### Crystals that contain tantalum: density and minimum optical phonon frequency

For this comparison I took 10 crystals that contain tantalum and calculated their density and minimum optical phonon frequency with MACE-MPA-0, using MACE 0.3.16.

\begin{tabular}{lrr}
\hline
crystal & density (g/cm³) & min. optical phonon at Γ (cm⁻¹) \\
\hline
TiTa2Ru3 (P-3m1) & 12.823 & 102.2 \\
TaCuWMo3 (R3m) & 12.558 & 82.0 \\
TaMoC2 (P-3m1) & 11.302 & 94.4 \\
Ta2NbVC3 (R3m) & 10.932 & 77.1 \\
TaMo3N4 (P-6m2) & 10.589 & 92.9 \\
TiTaNbNi9 (P4mm) & 9.586 & 77.4 \\
HfTaO4 (Cmmm) & 9.479 & 78.7 \\
SrTaNiAs2 (I-4m2) & 7.428 & 68.5 \\
YTaO4 (Pbcn) & 7.061 & 54.0 \\
Li2Ta2CdO7 (I4/mmm) & 6.815 & -61.2 \\
\hline
\end{tabular}

Crystals with a higher density mostly turn out to have a higher minimum optical phonon frequency as well. The tendency does not hold for Ta2NbVC3 compared with HfTaO4. Although the density of Ta2NbVC3 is higher (10.932 g/cm³ against 9.479 g/cm³), its minimum optical phonon frequency, 77.1 cm⁻¹, is lower than the 78.7 cm⁻¹ of HfTaO4. A word on reading the table: negative entries are really imaginary frequencies, and any such entry means the crystal is not stable in this arrangement.